**Density and Poisson's ratio of crystals that contain oxygen**

The table lists density and Poisson's ratio for 7 crystals that contain oxygen. All values were calculated with MACE-MPA-0+D3(BJ) in MACE.

| crystal | structure | density (g/cm³) | Poisson's ratio |
|---|---|---|---|
| ZnO | rock salt | 6.789 | 0.333 |
| GdGa3O6 | R3 | 7.052 | 0.329 |
| LuAl2GaO6 | Cm | 5.852 | 0.311 |
| CaSbAsO6 | P312 | 4.879 | 0.279 |
| KNa5Sb2O8 | P2 | 4.233 | 0.270 |
| LaScAl2O6 | R3 | 5.297 | 0.256 |
| SiGeO4 | Cmmm | 5.225 | 0.229 |

The density and the Poisson's ratio tend to rise together. The tendency does not hold for LaScAl2O6 and CaSbAsO6. LaScAl2O6 has a higher density (5.297 g/cm³ vs. 4.879 g/cm³). Its Poisson's ratio is nonetheless lower (0.256 vs. 0.279). For the Poisson's ratio, SiGeO4 marks the low end of the table and ZnO the high end.